Here we give the density, transverse speed of sound and maximum zone-centre phonon frequency without LO shift of 7 crystals that contain nickel. The values come from EAM calculations in LAMMPS.

| crystal | density (g/cm³) | transverse speed of sound (km/s) | max. phonon at Γ, no LO shift (cm⁻¹) |
|---|---|---|---|
| Al2Co3Ni2Cu3 (Pm) | 7.3 | 2.4 | 392.6 |
| Co4NiCu5 (Cm) | 8.8 | 2.6 | 294.1 |
| FeCo2Ni4Pd (P-4m2) | 9.2 | 2.6 | 299.9 |
| Fe3CoNi5Pd3 (Pmm2) | 9.5 | 2.3 | 276.0 |
| Fe3Ni3Pt (R3m) | 10.9 | 2.1 | 289.1 |
| NiCu6Pt (P4/mmm) | 11.3 | 2.3 | 287.1 |
| CoNiPt (I4mm) | 14.4 | 2.0 | 272.6 |

- Group the crystals that contain platinum. There are 3 of them, with a mean transverse speed of sound of 2.1 km/s. The others average 2.5 km/s.
- The table shows a trend. When the transverse speed of sound is higher, the density is mostly lower.
- Compare FeCo2Ni4Pd and Al2Co3Ni2Cu3: transverse speed of sound 2.6 km/s and 2.4 km/s, density 9.2 g/cm³ and 7.3 g/cm³. Here the crystal with the higher transverse speed of sound has the higher density, against the trend.